Band gaps of crystals of space group I4mm that contain oxygen

This table contains 6 crystals of space group I4mm that contain oxygen with their band gaps, calculated with RPBE in GPAW. Before the property calculations, each structure was relaxed with PBEsol. Unlike the other columns, mean atomic mass does not come from the calculations but from the formula.

```
crystal        band gap (eV)  mean atomic mass (u)
Ba2CaTi4PbO12            1.9                    45
Ca4SbPO                  1.2                    47
HfMoO5                   1.0                    51
WMoO5                    0.0                    51
WSnO5                    2.3                    55
HfWO5                    1.6                    63
```

Band gap: maximum 2.3 eV for WSnO5, minimum 0.0 eV for WMoO5. No clear dependence of band gap on mean atomic mass is apparent in these data.